### The density and band gap of crystals that contain oxygen

For each of 10 crystals that contain oxygen, the table gives the density and band gap, computed with PBE+D3(BJ) using the VASP code.

| crystal | structure | density (g/cm³) | band gap (eV) |
|---|---|---|---|
| AuHO | Aem2 | 9.4 | 0.256 |
| SnPb3O4 | I4mm | 8.6 | 0.833 |
| BiIO | P4/nmm | 8.0 | 1.602 |
| MgPbO2 | Amm2 | 7.7 | 0.715 |
| LaBiO3 | Pmm2 | 7.2 | 1.258 |
| Ce2TeO2 | I4/mmm | 7.2 | 0.000 |
| SnO2 | P6_3mc | 6.3 | 1.627 |
| CrWO6 | Pm | 4.6 | 1.825 |
| Sc2CO5 | Imm2 | 3.3 | 2.172 |
| H2O | P4_2nm | 1.6 | 5.480 |

AuHO has the highest density in the table, 9.4 g/cm³, and H2O the lowest density, 1.6 g/cm³. On the whole, crystals with a higher density have a smaller band gap, though the rule is not strict. One pair that breaks the pattern is SnPb3O4 and Ce2TeO2. Although SnPb3O4 has a higher density (8.6 g/cm³, compared with 7.2 g/cm³ for Ce2TeO2), its band gap is larger (0.833 eV, compared with 0.000 eV).